For 18 crystals that contain iodine, volume per atom and density were calculated with PBE using VASP 6.6.1 and are tabulated below. Unlike the other columns, the mean atomic mass is taken from the formula.

```
crystal     structure  mean atomic mass (u)  volume per atom (Å³)  density (g/cm³)
MgScI2         P4/mmm                 80.77                 30.11              4.5
W2I      antifluorite                164.86                 20.48             13.4
TeI6            Pm-3m                127.00                 42.34              5.0
NaTmI4         P6/mmm                116.59                 45.86              4.2
KTmI4          I4/mmm                119.27                 72.53              2.7
Ta3I       Cu3Au type                167.44                 19.45             14.3
TmI4            Fm-3m                135.31                 78.43              2.9
Ag2I3           P-3m1                119.29                 32.62              6.1
Nd3Si2I          Imm2                102.63                 28.84              5.9
K2IF             R-3m                 56.02                 31.38              3.0
W2I3            P-3m1                149.68                 26.41              9.4
CuI             Pm-3n                 95.22                 35.36              4.5
SbTe2I         P6/mmm                125.97                 41.04              5.1
CsI         rock salt                129.91                 60.56              3.6
NbI         rock salt                109.90                 23.87              7.6
AgI         rock salt                117.39                 29.18              6.7
NaI              Cmcm                 74.95                 38.80              3.2
Si2I      cubic Laves                 61.02                 21.39              4.7
```

At 14.3 g/cm³, the density of Ta3I is the highest density in the table. At 2.7 g/cm³, that of KTmI4 is the lowest density. A higher density tends to go with a smaller volume per atom, with some exceptions. The trend does not hold for TeI6 and K2IF. TeI6 has the higher density, 5.0 g/cm³ against 3.0 g/cm³, but its volume per atom is larger, 42.34 Å³ against 31.38 Å³. TeI6 has the larger volume per atom yet is denser than K2IF, because its atoms are heavier on average: 127.00 u against 56.02 u. Averaged over the 3 crystals that contain thulium, the density is 3.3 g/cm³. Over the others it is 6.5 g/cm³. Measured volumes are usually slightly smaller than those from PBE, so measured densities are slightly higher.